Crystals of space group I4/mmm: basal-plane product of resistivity and mean free path, Fermi velocity and volume per atom

Calculated data: basal-plane product of resistivity and mean free path, Fermi velocity and volume per atom of 9 crystals of space group I4/mmm. Method: PBEsol. Program: the unnamed code. The column for mean atomic mass is not computed. It is taken from the chemical formula.

```
crystal  basal-plane product of resistivity and mean free path (×10⁻¹⁶ Ω m²)  mean Fermi velocity (×10⁵ m/s)  mean atomic mass (u)  volume per atom (Å³)
HfCd3                                                                 12.995                             4.5                   129                  20.4
VMo2                                                                   7.202                             6.9                    81                  14.5
MgZr3                                                                 25.967                             2.6                    74                  21.6
Ag3Sn                                                                 10.463                             9.3                   111                  18.2
Hf2Au                                                                 18.857                             4.9                   185                  19.8
Ti2GaCu                                                                6.581                             3.2                    57                  14.4
ScCu3                                                                  9.623                             5.0                    59                  13.6
Ag3Au                                                                  9.378                            12.9                   130                  16.7
TaSi2                                                                 11.786                             7.6                    79                  14.4
```

Basal-plane product of resistivity and mean free path ranges from 6.581 ×10⁻¹⁶ Ω m² for Ti2GaCu to 25.967 ×10⁻¹⁶ Ω m² for MgZr3. There is a tendency here. Crystals with a larger basal-plane product of resistivity and mean free path usually have a larger volume per atom. An example that breaks the trend is TaSi2, whose basal-plane product of resistivity and mean free path of 11.786 ×10⁻¹⁶ Ω m² is larger than the 9.378 ×10⁻¹⁶ Ω m² of Ag3Au, but whose volume per atom of 14.4 Å³ is smaller than the 16.7 Å³ of Ag3Au.